### Table of effective electron mass and band gap for crystals that contain tantalum

We calculated the effective electron mass and band gap of 10 crystals that contain tantalum with LDA as implemented in SIESTA, and the values are collected in the table. Prior to these calculations, the structures were relaxed with PBE+D3(BJ). Unlike the other columns, the mean atomic mass was derived from the chemical formula rather than from the calculations.

| crystal | electron mass (mₑ) | mean atomic mass (u) | band gap (eV) |
|---|---|---|---|
| TaSbBr8 (P2/m) | 0.5 | 94.2 | 0.30 |
| YTaBr8 (P2) | 1.5 | 90.9 | 1.25 |
| YTaBr5Cl3 (P1) | 1.7 | 77.6 | 1.21 |
| TaReMo2S8 (Pmm2) | 0.6 | 68.0 | 0.49 |
| TaSbCl8 (P2/m) | 0.6 | 58.6 | 0.60 |
| YTaCl8 (P2) | 2.3 | 55.3 | 1.82 |
| KYTaInO6 (P4mm) | 0.4 | 52.0 | 1.97 |
| Ta2Mo2O11 (R-3m) | 0.7 | 48.7 | 2.41 |
| TaSbF8 (P2/m) | 1.1 | 45.5 | 2.28 |
| TaNbMo2O11 (R3m) | 0.6 | 42.8 | 2.20 |

Of the crystals in the table, Ta2Mo2O11 had the largest band gap (2.41 eV) and TaSbBr8 the smallest band gap (0.30 eV). The mean atomic mass tended to be lower where the band gap was larger, with some exceptions. For YTaBr8 and TaReMo2S8, the relation was reversed: YTaBr8 had the larger band gap (1.25 eV, compared with 0.49 eV), yet its mean atomic mass (90.9 u) was higher than that of TaReMo2S8 (68.0 u). In the series TaSbF8 2.28 eV, TaSbCl8 0.60 eV, TaSbBr8 0.30 eV, where only one element changed down a group, the band gap decreased at each step. Not all of the crystals considered here are known to be accessible in practice, since some exist only on paper, and calculations of this kind do not settle the question.